## A look at films with (11-20) faces through their ionisation energy and minimum direct gap

For 8 films with (11-20) faces, we calculated the ionisation energy and minimum direct gap with rSCAN, using GPAW. The results are collected in the table that follows. These calculations start from structures that had already been relaxed, using r2SCAN rather than the method applied here.

```
crystal,crystal structure,film,ionisation energy (eV),minimum direct gap (eV)
SrGaSiH(11-20),P3m1,8.4 Å,4.1,0.858
Al2PN(11-20),P3m1,8.6 Å,5.3,1.526
In2AsP(11-20),R3m,8.4 Å,5.4,1.343
ZnHgTeSe(11-20),R3m,6.5 Å,5.6,1.328
Si2GeSn(11-20),P3m1,"4.1 Å, H-capped",5.7,3.224
AlAs(11-20),wurtzite,10.0 Å,5.8,2.163
GaAlP2(11-20),P3m1,7.7 Å,6.0,2.247
NaBiF4(11-20),R-3m,6.0 Å,6.5,4.220
```

The minimum direct gap and the ionisation energy are broadly linked, in that crystals with a larger minimum direct gap mostly show a higher ionisation energy. The tendency does not hold everywhere. Compared with ZnHgTeSe(11-20), Al2PN(11-20) has a larger minimum direct gap (1.526 eV against 1.328 eV) but a lower ionisation energy (5.3 eV against 5.6 eV).